Crystals of three elements: Poisson's ratio, formation energy, density and volume per atom

The table below lists the Poisson's ratio, formation energy, density and volume per atom of 8 crystals of three elements. All values were calculated with LDA in VASP.

```
crystal,structure,Poisson's ratio,formation energy (eV/atom),density (g/cm³),volume per atom (Å³)
ScAl3N4,Pm-3m,0.183,-1.65,4.20,8.99
Ti2VB6,R-3m,0.144,-1.03,4.90,7.97
Mg2CdO3,P-3m1,0.272,-2.47,5.66,10.22
LiCo2Si,Heusler,0.236,-0.53,6.60,9.62
CdHgS2,P-4m2,0.382,-0.46,6.41,24.44
K2TeCl6,Fm-3m,0.314,-1.43,2.97,26.03
TiAlNi2,Heusler,0.332,-0.67,6.63,12.03
SnSiO4,I-4m2,0.339,-2.40,5.30,11.01
```

The Poisson's ratio ranges from 0.144 for Ti2VB6 to 0.382 for CdHgS2. In general, the volume per atom rises with the Poisson's ratio, though not in every case. The tendency does not hold for SnSiO4 and K2TeCl6. Of the two, SnSiO4 has the higher Poisson's ratio, at 0.339 compared with 0.314. Its volume per atom, however, is smaller: 11.01 Å³ compared with 26.03 Å³.